## Electron affinity, interlayer binding energy and ionisation energy across sheets that contain bismuth

The table collects PBE+D3(BJ) results from VASP 6.6.1 for the electron affinity, interlayer binding energy and ionisation energy of 8 sheets that contain bismuth.

| crystal | form | electron affinity (eV) | binding energy of the two layers (J/m²) | ionisation energy (eV) |
|---|---|---|---|---|
| MnBi2Te4 | parallel, Te over Te | 4.07 | 0.25 | 4.6 |
| BiSbTe3 | turned 180°, Te over Sb | 4.30 | 0.43 | 4.8 |
| Bi2Te3 | parallel, Te over Te | 4.30 | 0.23 | 5.1 |
| Bi2Te2Se | parallel, Te over Se | 4.57 | 0.43 | 5.1 |
| Bi2TeSe2 | parallel, Se over Bi | 4.72 | 0.34 | 5.6 |
| BiSbTeSe2 | parallel, Se over Te | 4.73 | 0.42 | 5.3 |
| Bi2Se3 | parallel, Se over Bi | 5.03 | 0.34 | 5.6 |
| Bi2S3 | parallel, S over a deeper S | 5.30 | 0.34 | 6.0 |

In most cases, the crystal with the larger electron affinity also has the higher ionisation energy. The tendency does not hold for BiSbTeSe2 and Bi2TeSe2. With an electron affinity of 4.73 eV, BiSbTeSe2 exceeds Bi2TeSe2 (4.72 eV) in this respect, but its ionisation energy of 5.3 eV is lower than that of Bi2TeSe2, which is 5.6 eV. Of all crystals listed, Bi2S3 shows the largest electron affinity, at 5.30 eV, while MnBi2Te4 shows the smallest, at 4.07 eV.